The band gap and volume per atom given here for 9 crystals of space group P-3m1 that contain molybdenum were obtained by calculation, with vdW-DF-cx as the method and SIESTA as the code. The mean atomic mass is not a calculated result. It follows directly from the chemical formula.

| crystal | band gap (eV) | volume per atom (Å³) | mean atomic mass (u) |
|---|---|---|---|
| WMoTe4 | 0.73 | 25.4 | 131.7 |
| MoTeSe | 0.44 | 23.0 | 100.8 |
| MoSn4S10 | 0.00 | 21.4 | 59.4 |
| WMoSe4 | 0.88 | 20.5 | 99.3 |
| MoSeS | 0.60 | 19.0 | 69.0 |
| WMoS4 | 0.84 | 17.7 | 68.0 |
| ZrMo2O8 | 2.95 | 15.5 | 37.4 |
| RuMo | 0.00 | 14.6 | 98.5 |
| FeMo2 | 0.00 | 14.0 | 82.6 |

No clear connection between the volume per atom and the band gap can be seen in these results. With one element stepping down its group through WMoS4 0.84 eV, WMoSe4 0.88 eV, WMoTe4 0.73 eV, the band gap follows no single direction.